**Table of maximum atomic spin moment and gap between filled and empty levels across nitrogen vacancies in crystals that contain nitrogen**

Using r2SCAN in the unnamed plane-wave code, we computed the maximum atomic spin moment and gap between filled and empty levels of 10 nitrogen vacancies in crystals that contain nitrogen. The table summarizes what came out.

\begin{tabular}{lrrrr}
\hline
crystal & crystal structure & defect & max. spin moment of an atom (μB) & gap between filled and empty levels (eV) \\
\hline
Si5GeN8 & Pm & N vacancy (site 2 of 8), cell of 27 atoms & 0.1 & 0.3 \\
Ge3N4 & P31c & N vacancy (site 2 of 4), cell of 27 atoms & 0.1 & 0.0 \\
Ge2SiN4 & Cc & N vacancy (site 4 of 4), cell of 27 atoms & 0.1 & 0.3 \\
YScAlGaN4 & Pm & N vacancy (next to 2 Ga, 1 Sc and 1 Y), cell of 31 atoms & 0.1 & 0.3 \\
PdN2O6 & – & N vacancy, sheet, cell of 35 atoms & 0.3 & 1.3 \\
Si3N4 & P6\_3/m & N vacancy (site 1 of 2), cell of 41 atoms & 0.1 & 0.0 \\
SrN6 & Fddd & N vacancy (3-fold site), cell of 55 atoms & 0.2 & 0.5 \\
ScAl3N4 & Pm-3m & N vacancy (next to 4 Al and 2 Sc), cell of 31 atoms & 0.1 & 0.0 \\
ZnAl6SiN8 & Pm & N vacancy (site 5 of 6), cell of 31 atoms & 0.1 & 0.9 \\
BN & wurtzite & N vacancy, cell of 47 atoms & 0.2 & 0.8 \\
\hline
\end{tabular}

The table shows a positive tendency between gap between filled and empty levels and maximum atomic spin moment. A larger gap between filled and empty levels mostly comes with a larger maximum atomic spin moment. A counterexample: the N vacancy in ZnAl6SiN8 (gap between filled and empty levels 0.9 eV, maximum atomic spin moment 0.1 μB) and the N vacancy in SrN6 (gap between filled and empty levels 0.5 eV, maximum atomic spin moment 0.2 μB). The gap between filled and empty levels of the N vacancy in ZnAl6SiN8 is larger, yet its maximum atomic spin moment is smaller.